Crystals that contain germanium and their band gap, effective hole mass and mean nearest-neighbour distance

Below are the band gap, effective hole mass and mean nearest-neighbour distance of 9 crystals that contain germanium. All values come from HISS calculations run in the unnamed plane-wave code.

```
crystal       structure  band gap (eV)  hole mass (mₑ)  mean nearest-neighbour distance (Å)
IrGeP            Pmn2_1           0.73             0.2                                2.335
ZnGeSb2           I-42d           0.93             0.1                                2.632
CdCuAgGeTe4         I-4           0.99             0.2                                2.644
ZnGeSbP      I2_12_12_1           1.10             0.2                                2.436
Cd2Ge2As3P           C2           1.23             0.2                                2.423
HfMnIrGe          F-43m           1.47             0.3                                2.663
MgBeGe2As4          I-4           1.65             0.2                                2.360
TiMnIrGe          F-43m           1.65             0.3                                2.573
ZrMnIrGe          F-43m           1.82             0.3                                2.674
```

Among these crystals, ZrMnIrGe has the largest band gap (1.82 eV) and IrGeP the smallest (0.73 eV). Where the band gap is larger, the effective hole mass is usually larger too. Against this trend, MgBeGe2As4 has a larger band gap than HfMnIrGe (1.65 eV and 1.47 eV), but its effective hole mass of 0.2 mₑ is smaller than the 0.3 mₑ of HfMnIrGe. Averaged over the 3 crystals that contain manganese, the band gap is 1.65 eV, compared with 1.10 eV for all others.